For 17 crystals of four elements, the Young's modulus, bulk modulus and mean nearest-neighbour distance were calculated with PET-MAD-S 1.6, using UPET 0.3.1. The results are given in the following table. Unlike the other columns, the mean atomic mass was derived from the formula of each crystal rather than calculated.

```
crystal       structure  Young's modulus (GPa)  bulk modulus (GPa)  mean nearest-neighbour distance (Å)  mean atomic mass (u)
Pb4Te2SeS          P2/m                   57.1                  45                                 3.11                   149
Cs2BiSbTe4         C2/m                   32.3                  25                                 3.31                   138
La3Ag3AuSn4          Cm                   84.4                  64                                 2.93                   128
BaCaGa2Bi2         P2/m                   42.8                  34                                 2.87                   122
ZnPbSeS            P3m1                   25.9                  21                                 2.52                    96
Al2In4Sb3As3         Cm                   64.2                  51                                 2.61                    92
AlGa3Sb3P          Pmm2                   85.6                  56                                 2.57                    79
Ga2In2SbN3           Pm                  111.9                  96                                 2.04                    67
ZrHfRu2N4          P2/m                  388.8                 283                                 2.19                    66
MgCdPb2O6            R3                  141.8                 131                                 2.13                    65
Al8Cu2PtIr         P422                   82.1                 124                                 2.54                    61
Si3Ge2PbC2         Cmm2                  124.7                  93                                 2.11                    58
Al3Ga3As4P2          Cm                  105.9                  70                                 2.40                    54
HfTi2MoN4          P3m1                  430.9                 247                                 2.14                    53
YSc2InN4           P2/m                  294.9                 176                                 2.29                    44
Li2AlCuAs2          R3m                   71.5                  42                                 2.46                    42
WSiGe2O8           Cmm2                  338.6                 231                                 1.84                    40
```

Crystals with a higher Young's modulus generally also had a higher bulk modulus. A comparison of Al3Ga3As4P2 and Al8Cu2PtIr gave a contrary result: Al3Ga3As4P2 had a higher Young's modulus (105.9 GPa, against 82.1 GPa for Al8Cu2PtIr), but its bulk modulus was lower (70 GPa, against 124 GPa).